Table of band gap, ionisation energy and mean nearest-neighbour distance, films with (100) faces that contain oxygen

All values below are calculated results, not measurements: band gap, ionisation energy and mean nearest-neighbour distance of 10 films with (100) faces that contain oxygen, obtained with PBEsol using VASP.

| crystal | crystal structure | film | band gap (eV) | ionisation energy (eV) | mean nearest-neighbour distance (Å) |
|---|---|---|---|---|---|
| Ba2CaB2O6(100) | C2/m | 4.2 Å | 2.265 | 3.66 | 1.707 |
| CdSeO4(100) | Pmn2_1 | 9.9 Å | 2.123 | 7.94 | 1.760 |
| BaSrO4(100) | Pmn2_1 | 5.1 Å | 2.450 | 3.38 | 1.841 |
| TiO2(100) | P4_2/mnm | 11.5 Å | 2.078 | 7.63 | 1.876 |
| HfTiO4(100) | C2/m | 15.1 Å | 2.209 | 6.01 | 1.942 |
| Sr2LiReO6(100) | I4/m | 11.0 Å | 0.688 | 5.61 | 1.960 |
| HfO2(100) | I4_1/amd | 4.0 Å | 4.276 | 7.16 | 1.962 |
| Sr2TiSnO6(100) | I4/m | 8.4 Å | 2.455 | 6.24 | 2.039 |
| Mg5ZnO6(100) | C2/m | 12.7 Å | 3.175 | 5.06 | 2.098 |
| ZrSeO(100) | P4/nmm | 3.6 Å | 1.264 | 5.66 | 2.310 |

Band gap ranges from 0.688 eV for Sr2LiReO6(100) to 4.276 eV for HfO2(100). I see no consistent connection between band gap and mean nearest-neighbour distance in these data.